We calculated the densities of states near the Fermi level of 6 crystals of two elements with G0W0@PBE, using VASP 6.6.1. The results are shown in the table below. The crystal structures used here were relaxed beforehand with a different method, PBEsol. Unlike the other columns, the mean atomic mass needs no calculation of this kind. We can work it out from the formula alone.

```
crystal  structure  mean atomic mass (u)  DOS within 0.2 eV of the Fermi level (states/eV per atom)
MgB2        P6/mmm                 15.31                                                       0.22
MnRu     CsCl type                 78.00                                                       0.63
CoPd     CsCl type                 82.68                                                       1.78
MnFe     CsCl type                 55.39                                                       1.05
CoNi     CsCl type                 58.81                                                       1.92
MnB2        P6/mmm                 25.52                                                       0.35
```

In this table, a higher density of states near the Fermi level mostly comes with a higher mean atomic mass. We should read this as a tendency, since not every pair of crystals follows it. MnFe does not follow this pattern. Its density of states near the Fermi level of 1.05 states/eV per atom is higher than the 0.63 states/eV per atom of MnRu, yet its mean atomic mass, 55.39 u, is lower than that of MnRu (78.00 u). Of all the crystals in the table, CoNi has the highest density of states near the Fermi level, at 1.92 states/eV per atom, and MgB2 has the lowest density of states near the Fermi level, at 0.22 states/eV per atom.